We calculate the estimated Vickers hardness, linear thermal expansion coefficient at 300 K and maximum zone-centre phonon frequency without LO shift of 9 crystals that contain arsenic with PBEsol, using VASP, and collect the results in the table below.

| crystal | estimated Vickers hardness (GPa) | linear thermal expansion at 300 K (×10⁻⁶/K) | max. phonon at Γ, no LO shift (cm⁻¹) |
|---|---|---|---|
| AlGa2SbAs2 (I-4m2) | 6 | 5.4 | 353.8 |
| Al4AsP3 (P-43m) | 7 | 3.1 | 423.2 |
| Al4AsP3 (P3m1) | 6 | 2.8 | 450.7 |
| Ga2InAs3 (Imm2) | 5 | 6.0 | 258.2 |
| Al4SbAs3 (P-43m) | 5 | 4.0 | 381.7 |
| Al4Sb3As (P-43m) | 5 | 4.0 | 348.4 |
| In3As2P (I-4m2) | 4 | 4.9 | 295.6 |
| B2SbAs (R3m) | 15 | 4.7 | 674.1 |
| GaAlAs2 (I-42d) | 6 | 4.5 | 357.7 |

At the top of the range for maximum zone-centre phonon frequency without LO shift stands B2SbAs with 674.1 cm⁻¹. At the bottom stands Ga2InAs3 with 258.2 cm⁻¹. Crystals with a higher maximum zone-centre phonon frequency without LO shift mostly have a higher estimated Vickers hardness as well. One departure is seen for Al4SbAs3, whose maximum zone-centre phonon frequency without LO shift of 381.7 cm⁻¹ is higher than the 353.8 cm⁻¹ of AlGa2SbAs2, while its estimated Vickers hardness of 5 GPa is lower than the 6 GPa of AlGa2SbAs2. On average, the maximum zone-centre phonon frequency without LO shift comes to 323.2 cm⁻¹ for the 3 crystals that contain gallium and to 428.9 cm⁻¹ for the rest.